**Table of bulk modulus, elastic constant C44, volume per atom and elastic constant C33 for crystals that contain molybdenum**

For 14 crystals that contain molybdenum, the bulk modulus, elastic constant C44, volume per atom and elastic constant C33 were calculated with MACE-MPA-0, using MACE, and are collected in the table below.

```
crystal,bulk modulus (GPa),C44 (GPa),volume per atom (Å³),C33 (GPa)
MoSn2 (I4/mmm),100,58.8,19.56,143.68
Nb2WMo2 (I4/mmm),273,54.6,16.71,487.14
Ta5CoMo4 (P4/mmm),248,50.5,16.40,424.52
Ti3Al2Mo (P-3m1),145,58.9,15.83,267.83
La2ZnMo3O10 (I-4m2),103,26.8,13.71,102.06
NbMoSiC (P3m1),212,80.3,13.02,261.00
Ti2Co7Mo4 (R3m),202,68.7,12.74,337.31
TaNb2Co8Mo (P-4m2),231,82.1,12.60,325.93
HfWMoC2 (R3m),269,80.2,12.54,438.77
Ti3Al2Mo3C4 (P3m1),202,124.9,12.33,295.61
Co3Ni3WMo (P-6m2),244,95.6,11.73,452.72
TaMoC2 (P-3m1),406,174.8,11.05,716.24
TaW2Mo3C6 (P3m1),400,125.1,10.49,768.34
Ti2MoN3 (P-3m1),254,157.4,9.79,279.62
```

With 768.34 GPa, the elastic constant C33 of TaW2Mo3C6 is the highest in the table. The elastic constant C33 of La2ZnMo3O10, 102.06 GPa, is the lowest. Crystals with a higher elastic constant C33 tend to have a higher bulk modulus as well, though not without exception. An exception can be seen in Ti2Co7Mo4 and Ti2MoN3. With an elastic constant C33 of 337.31 GPa against 279.62 GPa, Ti2Co7Mo4 has the higher elastic constant C33, and still its bulk modulus is lower: 202 GPa against 254 GPa for Ti2MoN3. The 4 crystals that contain tantalum have a mean elastic constant C33 of 558.76 GPa. For the others, the mean is 306.57 GPa.